We calculated net spin moments per atom for 9 crystals that contain nickel with rSCAN, using VASP. The table gives the results. The crystal structures were relaxed beforehand with r2SCAN. Mean atomic masses are taken from the formulas, not from the calculations.

```
crystal      structure  mean atomic mass (u)  net moment per atom (μB)
CsNiCl3       P6_3/mmc                 59.59                     0.400
Fe5Ni2Pd2Pt       P4mm                 80.45                     1.763
FeCoNiPt          P4mm                 92.14                     1.555
Ni6PtSn         P4/mmm                 83.24                     0.342
RbNiCl3       P6_3/mmc                 50.10                     0.400
Fe5Co2Ni2Pt       P4mm                 70.96                     2.063
TiFeNiPt          P4mm                 89.37                     0.713
Fe2Ni        CdI2 type                 56.79                     2.107
MnNi2O4         spinel                 33.76                     1.000
```

There is no evident relation between the net spin moment per atom and the mean atomic mass among the crystals listed.

The calculations do not establish that these crystals can all be made. Some have never existed outside of paper.